# Calculated density, mean nearest-neighbour distance and formation energy of crystals that contain selenium

The table that follows gathers 10 crystals that contain selenium together with their density, mean nearest-neighbour distance and formation energy. The values are not measured but calculated, with MACE-MPA-0 as implemented in MACE 0.3.16. Note that only the mean atomic mass is not calculated here: it is determined by the formula.

```
crystal            density (g/cm³)  mean nearest-neighbour distance (Å)  mean atomic mass (u)  formation energy (eV/atom)
Co3Ge2Se2 (R-3m)             7.567                                 2.40                 68.57                     -0.0640
PdPtSe4 (Pca2_1)             8.480                                 2.54                102.90                     -0.2503
PdPt3Te3Se5 (R3)             9.324                                 2.63                122.44                     -0.2748
PtWSe2S2 (Imm2)              7.604                                 2.43                100.16                     -0.3746
ScGa2InSe6 (Imm2)            4.856                                 2.56                 77.30                     -0.7183
MgPb2SeS2 (Imm2)             6.378                                 2.79                 96.97                     -0.7577
Zn8SeS7 (P3m1)               4.151                                 2.37                 51.65                     -0.7976
HfSe2 (fluorite)             7.932                                 2.84                112.14                     -0.9714
HfTiSe4 (I-4m2)              5.899                                 2.57                 90.37                     -1.0400
CaTi4Se8 (R-3m)              4.484                                 2.60                 66.41                     -1.2909
```

The density ranges from 4.151 g/cm³ for Zn8SeS7 to 9.324 g/cm³ for PdPt3Te3Se5. I find that density and mean atomic mass tend to rise together: where the density is higher, the mean atomic mass is usually higher as well. I note an exception in Co3Ge2Se2 and HfTiSe4. Although Co3Ge2Se2 has a higher density (7.567 g/cm³) than HfTiSe4 (5.899 g/cm³), its mean atomic mass of 68.57 u is lower than the 90.37 u found for HfTiSe4. Although its atoms are heavier, HfTiSe4 is the less dense of the two because they take up more room, with a volume per atom of 25.4 Å³ against 15.0 Å³ for Co3Ge2Se2.